A look at films with (110) faces through their density of states near the Fermi level and work function

What follows is a table of 9 films with (110) faces. For each, the density of states near the Fermi level and work function come from calculations with PBEsol, carried out in VASP 6.6.1.

```
crystal          crystal structure    film  DOS within 0.2 eV of the Fermi level (states/eV per atom)  work function (eV)
Pt2SiGe(110)                  P4mm   7.3 Å                                                       0.27               5.032
Fe2CoRh(110)               Heusler   4.1 Å                                                       0.75               4.813
NiO(110)                 rock salt   5.8 Å                                                       0.79               4.792
WSi2(110)                   I4/mmm  13.6 Å                                                       0.44               4.410
HfTiSi2Ge2(110)               F222   4.3 Å                                                       0.50               4.172
Fe4Co(110)                    I4/m   8.9 Å                                                       0.82               4.154
Ba2LiOsO6(110)               Fm-3m   5.7 Å                                                       0.55               3.967
GdYN2(110)                  P4/mmm   9.8 Å                                                       0.02               2.900
HfTi2N3(110)                I4/mmm   8.7 Å                                                       0.47               2.542
```

No crystal here exceeds Pt2SiGe(110) in work function, which reaches 5.032 eV, and none falls below HfTi2N3(110), at 2.542 eV. Knowing the work function of a crystal here tells us little about its density of states near the Fermi level.